Computed mean nearest-neighbour distance and surface energy of films that contain selenium

This table gives calculated values of the mean nearest-neighbour distance and surface energy for 9 films that contain selenium. The calculations used PET-MAD-S 1.6 and were carried out in UPET 0.3.1.

```
crystal,crystal structure,film,mean nearest-neighbour distance (Å),surface energy (J/m²)
Pb5Te4Se(110),I4/mmm,9.6 Å,3.12,0.267
La2Se2S(11-20),P-6m2,7.0 Å,2.79,0.644
CdSn4Se5(100),I4/m,9.3 Å,2.74,0.271
Cd2TeSe(11-20),P3m1,11.3 Å,2.67,0.251
ZnHg2Te2Se(100),Imm2,6.6 Å,2.63,0.252
InAgSe2(100),P4/nmm,3.9 Å,2.56,0.099
Zn3Hg2SeS4(010),Imm2,7.9 Å,2.35,0.356
GeSe2(110),I-42d,15.0 Å,2.33,0.485
Zn2SeS(11-20),P3m1,5.8 Å,2.32,0.457
```

The values of the mean nearest-neighbour distance span the interval between 2.32 Å, found for Zn2SeS(11-20), and 3.12 Å, found for Pb5Te4Se(110). The values given here reveal no systematic dependence of the surface energy on the mean nearest-neighbour distance.